Films with (001) faces that contain carbon, calculated work function and density of states near the Fermi level

The table below lists the work function and density of states near the Fermi level of 14 films with (001) faces that contain carbon, as calculated with PBEsol in VASP. Prior to these calculations, all structures were relaxed with PBE.

| crystal | crystal structure | film | work function (eV) | DOS within 0.2 eV of the Fermi level (states/eV per atom) |
|---|---|---|---|---|
| Zr3CN2(001) | Immm | 9.9 Å | 2.64 | 0.4 |
| Zr2TiC3(001) | Immm | 9.7 Å | 3.10 | 0.2 |
| ZrTa2C3(001) | – | 13 Å, Zr at the surface | 3.30 | 0.3 |
| Hf2TaC3(001) | I4/mmm | 6.9 Å | 3.48 | 0.3 |
| NbC(001) | rock salt | 6.7 Å | 3.63 | 0.4 |
| Ta2NbC3(001) | – | 13 Å, Nb at the surface | 3.70 | 0.3 |
| TaC(001) | – | 13 Å, Ta at the surface | 3.76 | 0.3 |
| Hf3Nb2C5(001) | – | 12 Å, Nb at the surface | 3.82 | 0.2 |
| Zr2Hf3C5(001) | – | 12 Å, Zr at the surface | 4.06 | 0.2 |
| ZrC(001) | rock salt | 18.8 Å | 4.10 | 0.1 |
| ZrHfC2(001) | – | 9 Å, Hf at the surface | 4.13 | 0.2 |
| HfC(001) | rock salt | 16.3 Å | 4.23 | 0.1 |
| VC(001) | rock salt | 8.3 Å | 4.29 | 0.6 |
| Ta2MoC3(001) | – | 13 Å, Mo at the surface | 4.32 | 0.4 |

The smallest work function is obtained for Zr3CN2(001), with 2.64 eV, and the largest for Ta2MoC3(001), with 4.32 eV. The work function and the density of states near the Fermi level do not appear to be related in any clear way here. Although the work function of HfC(001) (4.23 eV) is close to that of VC(001) (4.29 eV), their density of states near the Fermi level differs clearly: 0.1 states/eV per atom against 0.6 states/eV per atom.